### Computed mean nearest-neighbour distance and minimum direct gap of crystals of space group P3m1

We calculated the mean nearest-neighbour distance and minimum direct gap of 9 crystals of space group P3m1 with MS2 in GPAW. The table gives the values. The mean atomic mass was taken from the chemical formula and was not calculated.

```
crystal    mean nearest-neighbour distance (Å)  mean atomic mass (u)  minimum direct gap (eV)
ScCuNF                                   1.943                    35                    1.596
AlGeP                                    2.378                    44                    1.467
Ga2AsP                                   2.403                    61                    1.256
CuBiNF                                   2.034                    76                    0.777
AuSbS2                                   2.446                    96                    0.618
Cd2TeSe                                  2.689                   108                    0.564
CdHgS2                                   2.552                    94                    0.525
Cd2TeS                                   2.633                    96                    0.377
Cd2HgSeS2                                2.571                    95                    0.321
```

The mean nearest-neighbour distance ranged from 1.943 Å for ScCuNF to 2.689 Å for Cd2TeSe, so these two crystals had the smallest and the largest mean nearest-neighbour distance in the set. Across the table, the mean nearest-neighbour distance was generally larger for crystals whose mean atomic mass was higher. AuSbS2 did not follow this tendency. Its mean atomic mass was higher than that of Cd2HgSeS2 (96 u against 95 u), yet its mean nearest-neighbour distance was smaller, at 2.446 Å against 2.571 Å.